We calculated the band gap and maximum atomic spin moment of 10 crystals of space group R-3 with r2SCAN+rVV10. The calculations were run in VASP, and the results are collected in the table below.

```
crystal,band gap (eV),max. spin moment of an atom (μB)
TiCl3,0.0,0.86
NiPSe3,1.2,1.29
VCl3,0.5,1.87
Ag2ReCl6,1.3,2.44
CrCl3,2.4,2.96
CrSiS3,1.2,3.05
CrSiSe3,1.1,3.17
CrSiTe3,0.6,3.33
MnGeTe3,0.0,4.09
Mn3WO6,1.0,4.48
```

In this table the band gap and the maximum atomic spin moment show no clear relation to each other. For the 4 crystals that contain chlorine, the mean maximum atomic spin moment comes to 2.03 μB. The remaining crystals give a mean of 3.23 μB.